Computed mean nearest-neighbour distance and work function for sheets that contain vanadium

The table below gives calculated values of the mean nearest-neighbour distance and work function for 7 sheets that contain vanadium. All calculations used r2SCAN as implemented in GPAW.

| crystal | mean nearest-neighbour distance (Å) | work function (eV) |
|---|---|---|
| V2PTe2 | 2.5078 | 4.6 |
| VSe2 | 2.5021 | 5.4 |
| HfVTe2S2 | 2.5681 | 5.4 |
| HfVTeSeS2 | 2.5252 | 5.6 |
| HfVSe2S2 | 2.4851 | 6.0 |
| VMoS4 | 2.3657 | 6.1 |
| VCl3 | 2.3840 | 6.4 |

There is a clear tendency for the mean nearest-neighbour distance to be smaller in crystals whose work function is larger. Exceptions do occur. HfVTe2S2 has a larger work function than V2PTe2 (5.4 eV against 4.6 eV), yet its mean nearest-neighbour distance is larger (2.5681 Å against 2.5078 Å). At 6.4 eV, the work function of VCl3 is the largest in the table. That of V2PTe2, 4.6 eV, is the smallest.